### Crystals of three elements compared by Young's modulus, Poisson's ratio and bulk modulus

Below, Young's modulus, Poisson's ratio and bulk modulus for 9 crystals of three elements. All of it was calculated in VASP 6.6.1 at the RPBE level.

```
crystal           Young's modulus (GPa)  Poisson's ratio  bulk modulus (GPa)
WPN (P3m1)                        353.5             0.25               238.8
ScAl3N4 (Pm-3m)                   413.7             0.18               218.3
Al2RhIr (P4/mmm)                  240.6             0.30               203.2
ScAlN2 (P4/mmm)                   376.1             0.19               202.0
Sc3AlN4 (Pm-3m)                   356.6             0.19               191.9
Al4AsP3 (P-43m)                   112.8             0.25                75.1
Al3As2P (I-4m2)                   104.7             0.25                68.6
Ga3BAs4 (P-43m)                   116.5             0.21                66.9
Ga3AlAs4 (P-43m)                   96.0             0.22                57.7
```

A higher Young's modulus usually comes with a higher bulk modulus here, with some exceptions. ScAlN2 breaks this: its Young's modulus is higher than that of WPN, 376.1 GPa against 353.5 GPa, yet its bulk modulus is lower, 202.0 GPa against 238.8 GPa. A further case that does not fit is Sc3AlN4 against Al2RhIr. Here Sc3AlN4 has the higher Young's modulus, 356.6 GPa to 240.6 GPa, but its bulk modulus is lower, 191.9 GPa to 203.2 GPa.